## Crystals that contain oxygen and their calculated formation energy, volume per atom and density

The table lists the formation energy, volume per atom and density of 8 crystals that contain oxygen. All values were calculated with SevenNet-0 in SevenNet.

| crystal | formation energy (eV/atom) | volume per atom (Å³) | density (g/cm³) |
|---|---|---|---|
| Cd3SeO2 (P-3m1) | -0.7548 | 16.32 | 7.601 |
| ScTaO4 (Cmc2_1) | -3.1203 | 13.05 | 6.147 |
| MgZr2PbO6 (Pmm2) | -2.5760 | 14.92 | 5.674 |
| Zr3HfO8 (P1) | -3.4311 | 12.07 | 6.654 |
| HfTiO4 (P-42_1m) | -3.2980 | 11.71 | 6.865 |
| Ca4Bi2O (I4/mmm) | -1.5333 | 27.20 | 5.184 |
| Hf2SnO6 (Immm) | -2.8109 | 11.13 | 9.473 |
| Ba4Zr2Hf2S11O (I4/mmm) | -1.9475 | 24.95 | 4.849 |

In most cases, the crystal with the higher density has the smaller volume per atom. Cd3SeO2 and ScTaO4 go against this tendency. The density of Cd3SeO2 is higher, at 7.601 g/cm³ against 6.147 g/cm³. Yet its volume per atom is larger, at 16.32 Å³ against 13.05 Å³. Cd3SeO2 is denser than ScTaO4, although its volume per atom is larger. The reason is the atomic mass. The mean atomic mass of Cd3SeO2 is 74.7 u, against 48.3 u for ScTaO4. Since density is mean atomic mass over volume per atom, this explains the difference. No crystal in the table has a density above that of Hf2SnO6, which is 9.473 g/cm³. None has a density below that of Ba4Zr2Hf2S11O, which is 4.849 g/cm³. Of the crystals in the table, 3 contain zirconium. For these, the density averages 5.726 g/cm³. For the rest, it averages 7.054 g/cm³.